# Table of minimum direct gaps for crystals with the rock-salt structure

This table gives the minimum direct gaps of 6 crystals with the rock-salt structure, as obtained from LDA+SOC calculations carried out in FLEUR. All structures were taken from an earlier relaxation with r2SCAN. Unlike the other columns, the mean atomic mass does not come from the calculations but simply from the formula.

```
crystal  minimum direct gap (eV)  mean atomic mass (u)
BaTe                         1.6                132.47
BaSe                         1.9                108.15
BaS                          2.1                 84.70
CsF                          5.4                 75.95
RbF                          5.4                 52.23
KF                           5.9                 29.05
```

Among the crystals in the table, KF has the largest minimum direct gap (5.9 eV) and BaTe has the smallest minimum direct gap (1.6 eV). In most cases, a higher mean atomic mass goes together with a smaller minimum direct gap.

The 3 crystals that contain fluorine have a mean minimum direct gap of 5.6 eV, compared with 1.9 eV for the remaining crystals. The series BaS 2.1 eV, BaSe 1.9 eV, BaTe 1.6 eV differs in a single element, taken from successive rows of one group, and the minimum direct gap drops steadily along it.